## Survey of density of states near the Fermi level and defect formation energy in point defects in crystals that contain tellurium

Each row gives the calculated density of states near the Fermi level and defect formation energy for one of 10 point defects in crystals that contain tellurium. The calculations used PBE, run in CP2K.

```json
[
  {"crystal": "NiSbTe4", "crystal structure": "P2/m", "defect": "H interstitial, cell of 25 atoms", "DOS within 0.4 eV of the Fermi level (states/eV per atom)": 0.560, "defect formation energy (eV)": 0.493},
  {"crystal": "Hf6Ta2TeSe14S", "crystal structure": "–", "defect": "Hf vacancy (site 3 of 4), sheet, cell of 23 atoms", "DOS within 0.4 eV of the Fermi level (states/eV per atom)": 0.281, "defect formation energy (eV)": 4.919},
  {"crystal": "PtTe", "crystal structure": "R-3m", "defect": "Pt vacancy, cell of 27 atoms", "DOS within 0.4 eV of the Fermi level (states/eV per atom)": 0.502, "defect formation energy (eV)": 1.129},
  {"crystal": "Pt2SnTe6", "crystal structure": "P-3m1", "defect": "Pt-on-Te antisite (site 2 of 3), cell of 36 atoms", "DOS within 0.4 eV of the Fermi level (states/eV per atom)": 0.403, "defect formation energy (eV)": 0.604},
  {"crystal": "AlInTe2", "crystal structure": "R-3m", "defect": "In-on-Al antisite, cell of 28 atoms", "DOS within 0.4 eV of the Fermi level (states/eV per atom)": 0.260, "defect formation energy (eV)": 0.228},
  {"crystal": "ScTe", "crystal structure": "P6_3/mmc", "defect": "Te vacancy (site 2 of 2), cell of 31 atoms", "DOS within 0.4 eV of the Fermi level (states/eV per atom)": 0.780, "defect formation energy (eV)": 3.584},
  {"crystal": "GeSb2Te3Se", "crystal structure": "R3m", "defect": "Te-on-Sb antisite (site 2 of 2), cell of 28 atoms", "DOS within 0.4 eV of the Fermi level (states/eV per atom)": 0.381, "defect formation energy (eV)": 0.098},
  {"crystal": "PtTe2", "crystal structure": "CdI2 type", "defect": "Te-on-Pt antisite, cell of 27 atoms", "DOS within 0.4 eV of the Fermi level (states/eV per atom)": 0.388, "defect formation energy (eV)": 2.088},
  {"crystal": "CuBiTeO", "crystal structure": "P4/nmm", "defect": "Te-on-Bi antisite, cell of 32 atoms", "DOS within 0.4 eV of the Fermi level (states/eV per atom)": 0.196, "defect formation energy (eV)": 2.374},
  {"crystal": "Ti4TeS3", "crystal structure": "P-6m2", "defect": "S vacancy (site 1 of 2), cell of 31 atoms", "DOS within 0.4 eV of the Fermi level (states/eV per atom)": 0.787, "defect formation energy (eV)": 4.378}
]
```

Of all entries, the S vacancy in Ti4TeS3 has the highest density of states near the Fermi level, at 0.787 states/eV per atom. The Te-on-Bi antisite in CuBiTeO has the lowest, at 0.196 states/eV per atom. No clear relation between density of states near the Fermi level and defect formation energy is apparent in this table. The density of states near the Fermi level hardly separates the Te-on-Sb antisite in GeSb2Te3Se (0.381 states/eV per atom) from the Te-on-Pt antisite in PtTe2 (0.388 states/eV per atom). Their defect formation energies, 0.098 eV and 2.088 eV, differ distinctly.